## Crystals that contain germanium: maximum atomic spin moment, degree of spin polarisation near the Fermi level and density of states near the Fermi level

Using PBE as implemented in VASP 6.6.1, the maximum atomic spin moment, degree of spin polarisation near the Fermi level and density of states near the Fermi level were computed for 9 crystals that contain germanium. The table summarizes these values.

| crystal | structure | max. spin moment of an atom (μB) | degree of spin polarisation (%) | DOS within 0.2 eV of the Fermi level (states/eV per atom) |
|---|---|---|---|---|
| Co3RuSi3Ge | R3 | 0.3 | 53.45 | 0.57 |
| TiCo4Ge | P-6m2 | 0.5 | 17.13 | 1.04 |
| Co5Si3Ge2 | P4/mmm | 0.7 | 26.87 | 0.60 |
| CoWGe | P-62m | 0.7 | 24.12 | 1.02 |
| Co6SiGeSn | P-6 | 1.1 | 56.65 | 1.03 |
| Mn3FeGe4 | R3 | 2.1 | 50.71 | 0.53 |
| Fe3GeSn | R3m | 2.1 | 14.82 | 0.55 |
| MnPdGe | P-62m | 3.5 | 35.60 | 0.32 |
| CrGeTe2 | Pnnm | 3.7 | 98.09 | 0.26 |

The values of maximum atomic spin moment span the interval between Co3RuSi3Ge, at 0.3 μB, and CrGeTe2, at 3.7 μB. A higher density of states near the Fermi level usually goes together with a smaller maximum atomic spin moment in this table.

Not every pair follows this rule. With 1.03 states/eV per atom against 0.57 states/eV per atom, Co6SiGeSn has a higher density of states near the Fermi level than Co3RuSi3Ge, but its maximum atomic spin moment is larger: 1.1 μB compared with 0.3 μB. Grouping the table shows a difference in maximum atomic spin moment: a mean of 0.7 μB for the 5 crystals that contain cobalt, and 2.9 μB for the rest.